Table: mean nearest-neighbour distance and density of crystals of space group P4/mmm

The table below lists the mean nearest-neighbour distance and density of 10 crystals of space group P4/mmm, calculated with PBE+rVV10L in VASP. The mean atomic mass is not a result of the calculations. It follows directly from the chemical formula.

| crystal | mean nearest-neighbour distance (Å) | mean atomic mass (u) | density (g/cm³) |
|---|---|---|---|
| NaGaO2 | 2.06 | 31 | 5.1 |
| TiNbC2 | 2.21 | 41 | 6.3 |
| TiNbCN | 2.19 | 42 | 6.6 |
| ZrNbC2 | 2.29 | 52 | 7.1 |
| Mn2FeNi | 2.46 | 56 | 8.0 |
| FeNi | 2.50 | 57 | 8.5 |
| Ba2TiTaO6 | 2.18 | 60 | 7.3 |
| HfNbC2 | 2.28 | 74 | 10.3 |
| Al2NiPt | 2.55 | 77 | 9.6 |
| TaAl | 2.83 | 104 | 10.3 |

- The largest mean nearest-neighbour distance here is that of TaAl, 2.83 Å, and the smallest is found for NaGaO2, 2.06 Å.
- Crystals with a larger mean nearest-neighbour distance tend to have a higher density as well, although the trend is not perfect.
- Compare FeNi with HfNbC2: FeNi has the larger mean nearest-neighbour distance (2.50 Å against 2.28 Å) but the lower density (8.5 g/cm³ against 10.3 g/cm³).
- The mean nearest-neighbour distance does not change in one direction along the series TiNbC2 2.21 Å, ZrNbC2 2.29 Å, HfNbC2 2.28 Å, even though only one element is replaced down its group.
- With a mean nearest-neighbour distance of 2.29 Å, ZrNbC2 is very close to HfNbC2 (2.28 Å), but the density differs markedly between the two (7.1 g/cm³ against 10.3 g/cm³).